**Table of mean nearest-neighbour distance and elastic constant C12 for crystals of space group P3m1**

Below are 15 crystals of space group P3m1. We calculated their mean nearest-neighbour distance and elastic constant C12 with PET-MAD-S 1.6, using UPET 0.3.1.

| crystal | mean nearest-neighbour distance (Å) | C12 (GPa) |
|---|---|---|
| TaSi4C5 | 1.911 | 94 |
| ScAl2Ga3N6 | 1.931 | 122 |
| Ga5SbAs2N4 | 2.049 | 86 |
| TaSi2Ge2C | 2.174 | 77 |
| Si5Ge6Sn | 2.424 | 45 |
| ScAlIn4As5N | 2.446 | 48 |
| AlGa3Sb2P2 | 2.462 | 41 |
| SiGe4Sn | 2.467 | 39 |
| Ga2InAs3 | 2.482 | 36 |
| AlGa4In3As8 | 2.486 | 41 |
| Ge5Pb3 | 2.593 | 22 |
| CuAuPd2Sn | 2.605 | 119 |
| Zn3Cd3Te4Se2 | 2.623 | 30 |
| CdHgTeSe | 2.722 | 36 |
| GeSn2Pb3 | 2.812 | 29 |

The elastic constant C12 is highest for ScAl2Ga3N6 (122 GPa) and lowest for Ge5Pb3 (22 GPa). As a rule, a larger mean nearest-neighbour distance comes with a lower elastic constant C12. There may be exceptions. Compare CuAuPd2Sn (mean nearest-neighbour distance 2.605 Å, elastic constant C12 119 GPa) with Si5Ge6Sn (mean nearest-neighbour distance 2.424 Å, elastic constant C12 45 GPa). CuAuPd2Sn has the larger mean nearest-neighbour distance, yet the higher elastic constant C12. Of the crystals listed, 3 contain nitrogen. Their elastic constant C12 averages 85 GPa, against 51 GPa for the others. Compare CuAuPd2Sn and Zn3Cd3Te4Se2. The mean nearest-neighbour distance is nearly equal (2.605 Å and 2.623 Å). The elastic constant C12, however, is 119 GPa and 30 GPa.